## Crystals of space group I-42d: density, volume per atom and elastic constant C33

For 10 crystals of space group I-42d, the table gives the density, volume per atom and elastic constant C33 that PET-OMAD-S calculations in UPET yield.

| crystal | density (g/cm³) | volume per atom (Å³) | C33 (GPa) |
|---|---|---|---|
| LiGaS2 | 2.97 | 19.684 | 64.4 |
| CO2 | 3.20 | 7.615 | 304.8 |
| RbInS2 | 3.70 | 29.678 | 19.9 |
| TiAlN2 | 3.80 | 11.239 | 251.7 |
| BSi2Sb | 4.32 | 18.152 | 142.6 |
| CdSnP2 | 4.86 | 25.048 | 87.2 |
| AlCuTe2 | 5.32 | 26.977 | 73.8 |
| ZnSnAs2 | 5.53 | 25.062 | 85.4 |
| InAlN2 | 5.53 | 12.737 | 213.4 |
| TlAgSe2 | 6.88 | 28.378 | 59.1 |

When we move to crystals whose volume per atom is larger, the elastic constant C33 mostly becomes lower. The tendency does not hold for ZnSnAs2 and LiGaS2. Although ZnSnAs2 has a larger volume per atom (25.062 Å³ against 19.684 Å³), its elastic constant C33 is higher than that of LiGaS2 (85.4 GPa against 64.4 GPa). Of all entries, CO2 has the highest elastic constant C33, at 304.8 GPa, and RbInS2 the lowest elastic constant C33, at 19.9 GPa.